**Table of lattice parameter c and mean nearest-neighbour distance for crystals of the NiAs type**

This table holds calculated lattice parameter c and mean nearest-neighbour distance for 6 crystals of the NiAs type. The method is PBE+D3, and the program is GPAW 26.7.0. The column with the mean atomic mass needs no calculation. The formula fixes it.

```
crystal  mean atomic mass (u)   c (Å)  mean nearest-neighbour distance (Å)
AuSn                    157.8  5.6291                               2.8418
CdSe                     95.7  6.6595                               2.8479
BaS                      84.7  7.7814                               3.2091
GaAs                     72.3  6.3681                               2.6860
CdS                      72.2  6.4161                               2.7339
SnC                      65.4  5.8100                               2.4149
```

Crystals with a larger mean nearest-neighbour distance mostly have a larger lattice parameter c too. AuSn and GaAs go against this. AuSn has the larger mean nearest-neighbour distance, 2.8418 Å to 2.6860 Å, while its lattice parameter c of 5.6291 Å is smaller than the 6.3681 Å of GaAs. The lattice parameter c ranges from 5.6291 Å for AuSn up to 7.7814 Å for BaS.